# Calculated product of resistivity and mean free path and volume per atom of crystals that contain titanium

We list below the product of resistivity and mean free path and volume per atom of 6 crystals that contain titanium. None of these numbers is measured: all come from PBE calculations run in VASP 6.6.1.

```
crystal           resistivity × mean free path (×10⁻¹⁶ Ω m²)  volume per atom (Å³)
TiNbAl2 (P4/mmm)                                      10.572                 16.52
TiMo (Imma)                                            7.415                 16.08
TiAl2Mo (P4/mmm)                                      12.654                 15.74
Ti2AlCu (P3m1)                                        19.377                 15.70
Hf2TiC2N (P3m1)                                       14.681                 11.57
TiSiN (I-4m2)                                         13.504                 11.42
```

The volume per atom ranges from 11.42 Å³ for TiSiN up to 16.52 Å³ for TiNbAl2. The product of resistivity and mean free path and the volume per atom tend to move in opposite directions: crystals with a larger product of resistivity and mean free path usually have a smaller volume per atom. Ti2AlCu and TiSiN go against this. Although Ti2AlCu has the larger product of resistivity and mean free path of the two (19.377 ×10⁻¹⁶ Ω m² and 13.504 ×10⁻¹⁶ Ω m²), its volume per atom of 15.70 Å³ is larger than the 11.42 Å³ of TiSiN. If we take the 3 crystals that contain aluminium, their volume per atom averages 15.99 Å³. For the rest of the table the average is 13.02 Å³. PBE usually gives volumes slightly larger than measured, and so densities slightly too low.